# Tabulated volume per atom, Fermi velocity and maximum zone-centre phonon frequency without LO shift of crystals that contain selenium

The table below lists the volume per atom, Fermi velocity and maximum zone-centre phonon frequency without LO shift of 8 crystals that contain selenium, as calculated with r2SCAN in VASP. The mean atomic mass is included for reference. It is determined by the formula, not by the calculations.

```
crystal,structure,volume per atom (Å³),mean Fermi velocity (×10⁵ m/s),mean atomic mass (u),"max. phonon at Γ, no LO shift (cm⁻¹)"
VSe,WC type,15.450,3.03,64.96,302.6
CuSe,P4_2/mmc,20.928,7.41,71.26,244.6
NbSe,NiAs type,17.810,4.99,85.94,233.6
TeSe3,P4/mmm,24.872,12.64,91.13,159.6
AlAuSe2,P-3m1,20.150,2.98,95.47,320.6
WSe3,ReO3 type,29.519,5.92,105.19,230.3
Cd2TeSe,P4/mmm,25.742,4.08,107.85,139.4
TaCdSe2,P-6m2,23.389,4.46,112.83,273.8
```

The maximum zone-centre phonon frequency without LO shift ranges from 139.4 cm⁻¹ for Cd2TeSe to 320.6 cm⁻¹ for AlAuSe2. In general, crystals with a larger volume per atom have a lower maximum zone-centre phonon frequency without LO shift, although the relation is not strict. The tendency is not followed by TaCdSe2 and NbSe. Here TaCdSe2 has the larger volume per atom, 23.389 Å³ compared with 17.810 Å³, while its maximum zone-centre phonon frequency without LO shift of 273.8 cm⁻¹ is higher than the value of 233.6 cm⁻¹ for NbSe.